The table lists densities of states near the Fermi level for 15 crystals that contain silicon, calculated with WC in GPAW 26.7.0. Prior to these calculations, all structures were relaxed with r2SCAN. Mean atomic masses are obtained from the formulas, not from the calculations.

| crystal | mean atomic mass (u) | DOS within 0.2 eV of the Fermi level (states/eV per atom) |
|---|---|---|
| HfTaSiC (R3m) | 99.88 | 0.66 |
| TiNbW2Si4 (Pmm2) | 77.60 | 0.48 |
| Ni2PtIrSi4 (Pm) | 77.13 | 0.28 |
| W2MoSi6 (C2/m) | 70.24 | 0.08 |
| WMoSi4 (Cmmm) | 65.36 | 0.08 |
| Ni4SiGe (P-6m2) | 55.91 | 0.59 |
| HfTi2VSi4 (Pmm2) | 54.69 | 0.56 |
| VMoSi3Ge (Amm2) | 50.63 | 0.37 |
| CoNi3Si3Ge (Pm) | 48.99 | 0.30 |
| TiMo2Si6 (C222) | 45.36 | 0.37 |
| CoNiRuSi6 (Imm2) | 43.02 | 0.35 |
| TiSi (Cmmm) | 37.98 | 0.59 |
| NbSiC2 (P3m1) | 36.25 | 0.38 |
| Si3C (P3m1) | 24.07 | 0.22 |
| MgSiN2 (P-6m2) | 20.10 | 0.60 |

No clear relation between density of states near the Fermi level and mean atomic mass is seen in this table. Averaged over the 4 crystals that contain molybdenum, the density of states near the Fermi level is 0.23 states/eV per atom. Averaged over the rest, it is 0.46 states/eV per atom.